Mean nearest-neighbour distance and surface energy were calculated for 7 films with (101) faces that contain oxygen with MACE-MPA-0+D3(BJ) in MACE and are collected below.

| crystal | crystal structure | film | mean nearest-neighbour distance (Å) | surface energy (J/m²) |
|---|---|---|---|---|
| Ba3In2O6(101) | I4/mmm | 8.2 Å | 2.265 | 0.9 |
| TiO2(101) | I4_1/amd | 10.5 Å | 1.876 | 0.7 |
| ZrSiO4(101) | I4_1/a | 12.9 Å | 1.732 | 1.7 |
| GeO2(101) | rutile | 4.8 Å | 1.756 | 1.3 |
| HfSnO4(101) | I4_1/amd | 9.7 Å | 1.972 | 1.1 |
| Ba3Lu2O6(101) | I4/mmm | 4.2 Å | 2.238 | 0.9 |
| Bi2SeO2(101) | I4/mmm | 11.2 Å | 2.378 | 0.7 |

Crystals with a higher surface energy mostly have a smaller mean nearest-neighbour distance. Ba3In2O6(101) and TiO2(101) go against the trend. Surface energy: 0.9 J/m² and 0.7 J/m². Mean nearest-neighbour distance: 2.265 Å and 1.876 Å, so the mean nearest-neighbour distance of Ba3In2O6(101) is larger. Bi2SeO2(101) has the largest mean nearest-neighbour distance in the table, 2.378 Å. ZrSiO4(101) has the smallest, 1.732 Å.